The density, band gap and lattice parameter a of crystals of space group P-3m1 that contain selenium

This table gives 7 crystals of space group P-3m1 that contain selenium and their density, band gap and lattice parameter a. All values come from PBE+D3 calculations run in CP2K 2026.2. The band gaps from PBE+D3 are usually smaller than the measured ones.

```
crystal   density (g/cm³)  band gap (eV)   a (Å)
Bi2Se                 8.8            0.0  4.2608
Cd5PbSe6              7.2            0.0  4.0825
In2SeS                5.0            0.4  3.9910
ZnCd5Se6              6.8            0.0  3.9830
Sn2Se3S               5.4            0.6  3.8390
GeSnSe4               5.7            0.0  3.8379
LiGaSe2               5.1            0.6  3.7496
```

The table shows a tendency. The higher the density, the smaller the band gap, in most cases. Sn2Se3S and In2SeS are an exception. Sn2Se3S has the higher density (5.4 g/cm³ against 5.0 g/cm³). Yet its band gap is larger, at 0.6 eV against 0.4 eV. Bi2Se has the highest density in the table (8.8 g/cm³). The lowest belongs to In2SeS (5.0 g/cm³).